# Table of lattice parameter a and density: crystals with the rock-salt structure

For 11 crystals with the rock-salt structure, lattice parameter a and density were calculated with PBE+D4 in VASP, and the table gives the results. Mean atomic mass needs no calculation and is derived from the formula.

```
crystal,mean atomic mass (u),a (Å),density (g/cm³)
LiH,4,3.95,0.85
GaN,42,4.22,7.37
TiC,30,4.31,4.98
HfC,95,4.62,12.80
ZrC,52,4.69,6.66
HfB,95,4.80,11.35
WGe,128,5.12,12.71
PtSe,137,5.23,12.74
EuS,92,5.76,6.39
YAs,82,5.96,5.14
SnSe,99,5.97,6.17
```

A larger lattice parameter a tends to go with a higher mean atomic mass, though not without exceptions. YAs and WGe go against this tendency. The lattice parameter a of YAs is 5.96 Å and that of WGe is 5.12 Å, but the mean atomic mass of YAs, 82 u, is lower than that of WGe, 128 u. The lattice parameter a shows no steady trend along TiC 4.31 Å, ZrC 4.69 Å, HfC 4.62 Å, where a single element is replaced by the next one down its group.